**Comparing static permittivity, volume per atom and electronic permittivity among crystals that contain rhenium**

For 6 crystals that contain rhenium, the static permittivity, volume per atom and electronic permittivity were computed with PBE. The program used was VASP. The table summarises the results.

<table>
<tr><th>crystal</th><th>structure</th><th>static relative permittivity</th><th>volume per atom (Å³)</th><th>electronic relative permittivity</th></tr>
<tr><td>Sr2LiReO6</td><td>Fm-3m</td><td>39.33</td><td>12.542</td><td>4.883</td></tr>
<tr><td>BaSrLiReO6</td><td>F-43m</td><td>38.88</td><td>13.163</td><td>4.778</td></tr>
<tr><td>Ba2LiReO6</td><td>Fm-3m</td><td>30.93</td><td>13.742</td><td>4.717</td></tr>
<tr><td>CaReH9</td><td>P6_3/mmc</td><td>27.54</td><td>8.361</td><td>4.317</td></tr>
<tr><td>SrReH9</td><td>P6_3/mmc</td><td>14.92</td><td>9.260</td><td>3.915</td></tr>
<tr><td>BaReH9</td><td>P6_3/mmc</td><td>12.26</td><td>10.534</td><td>3.721</td></tr>
</table>

Of the crystals in the table, Sr2LiReO6 has the highest electronic permittivity, 4.883, and BaReH9 has the lowest, 3.721. There is no exception to the rule here: the sequence of the crystals by electronic permittivity matches their sequence by static permittivity exactly. The series CaReH9 4.317, SrReH9 3.915, BaReH9 3.721 is instructive. Only one element changes, moving down a group of the periodic table, and the electronic permittivity falls at every step.